# Crystals of space group P3m1 and their elastic constant C44 and Debye temperature

Here we look at 15 crystals of space group P3m1. For each one, PET-OMat-S calculations in UPET 0.3.1 gave the elastic constant C44 and Debye temperature shown in the table.

| crystal | C44 (GPa) | elastic Debye temperature (K) |
|---|---|---|
| Mg2Hg4Te3S3 | 11.37 | 162 |
| CuRhSbAs | 12.87 | 191 |
| VInSnC | 16.54 | 188 |
| Ga5BAs6 | 36.77 | 334 |
| In3CoCu | 40.07 | 269 |
| Al2BAs2P | 45.98 | 468 |
| Ga8P3N5 | 58.06 | 478 |
| NiCuPt | 60.63 | 344 |
| HfWB | 72.54 | 318 |
| HfTi3Al2C2 | 96.71 | 571 |
| NbWC | 101.27 | 445 |
| Hf2TaSiC2 | 145.36 | 443 |
| TiTaNbN3 | 159.28 | 506 |
| TiNbVN3 | 162.22 | 672 |
| VMoP2 | 196.32 | 625 |

- There is a clear tendency in the table. Crystals whose elastic constant C44 is higher usually have a Debye temperature that is higher.
- Not every pair follows this. For HfWB and Al2BAs2P the elastic constant C44 is 72.54 GPa and 45.98 GPa, and the Debye temperature is 318 K and 468 K, so HfWB has the higher elastic constant C44 but the lower Debye temperature.
- The elastic constant C44 ranges from 11.37 GPa for Mg2Hg4Te3S3 up to 196.32 GPa for VMoP2.